## Calculated mean nearest-neighbour distance and bulk modulus for crystals that contain oxygen

The mean nearest-neighbour distance and bulk modulus given here for 16 crystals that contain oxygen were obtained by calculation, using optB88-vdW as implemented in CP2K.

| crystal | structure | mean nearest-neighbour distance (Å) | bulk modulus (GPa) |
|---|---|---|---|
| SnO | rock salt | 2.59 | 88.59 |
| BaSnO2 | P4mm | 2.37 | 52.76 |
| Ba2ZrO4 | I4/mmm | 2.28 | 111.16 |
| Ba2HfO4 | I4/mmm | 2.27 | 114.02 |
| SnPbO3 | cubic perovskite | 2.24 | 135.10 |
| HfPbO3 | cubic perovskite | 2.24 | 171.61 |
| Ba2TiO4 | I4/mmm | 2.23 | 105.70 |
| SrSnO3 | cubic perovskite | 2.23 | 135.32 |
| BaTiO3 | cubic perovskite | 2.18 | 169.40 |
| LaAgO2 | R-3m | 2.17 | 93.98 |
| InAgO2 | R-3m | 2.14 | 111.52 |
| SrTiO3 | cubic perovskite | 2.13 | 177.83 |
| HfO2 | rutile | 2.08 | 216.10 |
| GaAgO2 | R-3m | 2.05 | 139.84 |
| OsO3 | ReO3 type | 1.88 | 234.93 |
| WO3 | P4/nmm | 1.83 | 168.31 |

As a general tendency, the bulk modulus is lower where the mean nearest-neighbour distance is larger. Compare HfPbO3 with InAgO2. Although HfPbO3 has the larger mean nearest-neighbour distance (2.24 Å, against 2.14 Å for InAgO2), its bulk modulus of 171.61 GPa is higher than the 111.52 GPa of InAgO2. Likewise, SnPbO3 has a larger mean nearest-neighbour distance than LaAgO2 (2.24 Å and 2.17 Å), yet the bulk modulus of SnPbO3 (135.10 GPa) is higher than the bulk modulus of LaAgO2 (93.98 GPa). The series Ba2TiO4 105.70 GPa, Ba2ZrO4 111.16 GPa, Ba2HfO4 114.02 GPa replaces one element by the next heavier member of its group each time. The bulk modulus increases at each step.